**Table of density of states near the Fermi level and Fermi velocity for crystals of space group R-3m**

Using SIESTA, the density of states near the Fermi level and Fermi velocity of the 15 crystals of space group R-3m collected in this table were computed with LDA. The geometries used here come from an earlier relaxation with PBEsol. Mean atomic masses were obtained from the formulas and are not outputs of the calculations.

| crystal | DOS within 0.2 eV of the Fermi level (states/eV per atom) | mean atomic mass (u) | mean Fermi velocity (×10⁵ m/s) |
|---|---|---|---|
| NiAgRu2 | 1.327 | 92.18 | 3.1 |
| MgPdO2 | 1.287 | 40.68 | 1.6 |
| Co3Pd | 1.145 | 70.80 | 2.9 |
| CoPd | 1.122 | 82.68 | 3.5 |
| Fe3Ni | 1.100 | 56.56 | 2.8 |
| CoNi | 1.092 | 58.81 | 3.4 |
| CoPt | 1.078 | 127.01 | 3.9 |
| FeNi | 0.962 | 57.27 | 3.4 |
| Nb2AlN | 0.721 | 56.70 | 2.6 |
| CrMoN2 | 0.711 | 43.99 | 3.4 |
| InAuN2 | 0.564 | 84.95 | 5.2 |
| Hg2TeS | 0.484 | 140.21 | 5.7 |
| TaCrN2 | 0.482 | 65.24 | 5.4 |
| Hf2HC | 0.481 | 92.50 | 4.4 |
| AlGa | 0.401 | 48.35 | 14.2 |

With 14.2 ×10⁵ m/s, AlGa shows the highest Fermi velocity in the table, while the lowest Fermi velocity, 1.6 ×10⁵ m/s, belongs to MgPdO2. Moving to entries with a higher Fermi velocity, one usually finds that the density of states near the Fermi level is lower.

One deviation concerns CoPd and Nb2AlN, where the Fermi velocity is higher for CoPd (3.5 ×10⁵ m/s, compared with 2.6 ×10⁵ m/s for Nb2AlN) but the density of states near the Fermi level of CoPd (1.122 states/eV per atom) is higher than that of Nb2AlN (0.721 states/eV per atom). CoPt and CrMoN2 provide a further exception: with 3.9 ×10⁵ m/s, the Fermi velocity of CoPt is higher than the 3.4 ×10⁵ m/s of CrMoN2, while the density of states near the Fermi level of CoPt, at 1.078 states/eV per atom, is higher than that of CrMoN2 (0.711 states/eV per atom). In CoNi 3.4 ×10⁵ m/s, CoPd 3.5 ×10⁵ m/s, CoPt 3.9 ×10⁵ m/s, only one element changes, moving down its group, and the Fermi velocity goes up with each step.